## Calculated work function, mean nearest-neighbour distance and density of states near the Fermi level of films with (010) faces that contain oxygen

This table gives work function, mean nearest-neighbour distance and density of states near the Fermi level for 11 films with (010) faces that contain oxygen. None of these values are measured. They come from PBE calculations carried out in VASP 6.6.1.

```
crystal           crystal structure                     film  work function (eV)  mean nearest-neighbour distance (Å)  DOS within 0.2 eV of the Fermi level (states/eV per atom)
Ta3WO8(010)                    Cmmm                    7.1 Å                 5.0                                1.965                                                        0.6
NbWO4(010)                        –   11 Å, O at the surface                 4.6                                1.976                                                        0.5
Nb3W3S2O10(010)                   –   11 Å, S at the surface                 4.4                                2.026                                                        0.5
Ta2Se2O3(010)                     –  13 Å, Se at the surface                 4.3                                2.124                                                        0.4
HfWO4(010)                        –   10 Å, O at the surface                 3.4                                1.998                                                        0.7
PtOsO4(010)                    Cmmm                    9.7 Å                 6.2                                1.989                                                        0.9
Nb3W3Se2O10(010)                  –  11 Å, Se at the surface                 4.5                                2.058                                                        0.7
RhIrO4(010)                    Cmmm                   12.9 Å                 6.3                                1.970                                                        0.7
Hf3W3Se2O10(010)                  –  10 Å, Se at the surface                 4.1                                2.074                                                        0.6
Hf3W3S2O10(010)                   –   10 Å, S at the surface                 4.3                                2.060                                                        0.6
VWO4(010)                      Cmmm                   13.7 Å                 5.1                                1.951                                                        0.5
```

RhIrO4(010) has the largest work function in the table (6.3 eV), and HfWO4(010) the smallest (3.4 eV). The mean nearest-neighbour distance and the work function tend to move in opposite directions here: a larger mean nearest-neighbour distance usually comes with a smaller work function. The trend does not hold for Ta2Se2O3(010) and HfWO4(010). The mean nearest-neighbour distance is 2.124 Å for Ta2Se2O3(010) and 1.998 Å for HfWO4(010), while the work function is 4.3 eV and 3.4 eV respectively, so the work function of Ta2Se2O3(010) is larger. NbWO4(010) and RhIrO4(010) have nearly the same mean nearest-neighbour distance (1.976 Å and 1.970 Å) but clearly different work functions: 4.6 eV and 6.3 eV.